The following table gives calculated values of mean nearest-neighbour distance, surface energy and electron affinity for 8 films with (11-20) faces that contain tellurium. The calculations were carried out in VASP at the PBE level.

| crystal | crystal structure | film | mean nearest-neighbour distance (Å) | surface energy (J/m²) | electron affinity (eV) |
|---|---|---|---|---|---|
| In2TeC(11-20) | R3m | 4.0 Å | 2.3168 | 0.37 | 4.0 |
| ZnHgTeS(11-20) | R3m | 8.6 Å | 2.4410 | 0.17 | 4.4 |
| Cd3TeSe2(11-20) | P3m1 | 9.0 Å | 2.6677 | 0.21 | 4.3 |
| Ge2SnTe2Se(11-20) | P3m1 | 4.2 Å | 2.7341 | 0.17 | 3.9 |
| MgTe(11-20) | wurtzite | 4.6 Å | 2.7467 | 0.26 | 3.0 |
| MgCdTe2(11-20) | R3m | 4.6 Å | 2.7595 | 0.21 | 3.3 |
| Sn3TeSe2(11-20) | P-3m1 | 4.4 Å | 2.8089 | 0.14 | 3.6 |
| Na6SiTe(11-20) | P-6m2 | 10.6 Å | 3.0180 | 0.22 | 2.5 |

On the whole, the electron affinity is smaller where the mean nearest-neighbour distance is larger, even if not every pair of crystals follows this pattern. One pair that departs from this trend is Sn3TeSe2(11-20) and MgTe(11-20). Although the mean nearest-neighbour distance of Sn3TeSe2(11-20) is larger (2.8089 Å compared with 2.7467 Å), its electron affinity of 3.6 eV is larger than the 3.0 eV found for MgTe(11-20). With mean nearest-neighbour distance values of 2.7341 Å and 2.7467 Å, Ge2SnTe2Se(11-20) and MgTe(11-20) are nearly equal in this respect, while their electron affinity values, 3.9 eV and 3.0 eV, are clearly apart. At the upper end of the mean nearest-neighbour distance values stands Na6SiTe(11-20) with 3.0180 Å, and at the lower end stands In2TeC(11-20) with 2.3168 Å.